We calculated the densities of states near the Fermi level of 8 crystals that contain tin. The method was LDA, and the program was Quantum ESPRESSO. The crystal structures were relaxed beforehand with r2SCAN+rVV10. Unlike the other columns, the mean atomic mass is not computed. It is fixed by the composition.

| crystal | mean atomic mass (u) | DOS within 0.2 eV of the Fermi level (states/eV per atom) |
|---|---|---|
| CuSn3O4 (P4mm) | 60.46 | 0.2 |
| GeSnI2O2 (P4mm) | 79.52 | 0.4 |
| GeSnCl2O2 (P4mm) | 49.04 | 0.4 |
| CdSn3O4 (Amm2) | 66.57 | 0.1 |
| SnBiSbTe4 (R3m) | 137.12 | 0.2 |
| GeSnBr2O2 (P4mm) | 63.86 | 0.5 |
| Si4Ge2SnC3 (Imm2) | 41.23 | 0.2 |
| SnBiSbSe4 (R3m) | 109.33 | 0.3 |

The density of states near the Fermi level of GeSnBr2O2 is the highest in this set, at 0.5 states/eV per atom. At the other end, CdSn3O4 has a density of states near the Fermi level of 0.1 states/eV per atom. The data give no sign of a systematic connection between mean atomic mass and density of states near the Fermi level. Consider GeSnCl2O2 0.4 states/eV per atom, GeSnBr2O2 0.5 states/eV per atom, GeSnI2O2 0.4 states/eV per atom. Here one element is replaced by the next one down its group, but the density of states near the Fermi level does not follow a single trend.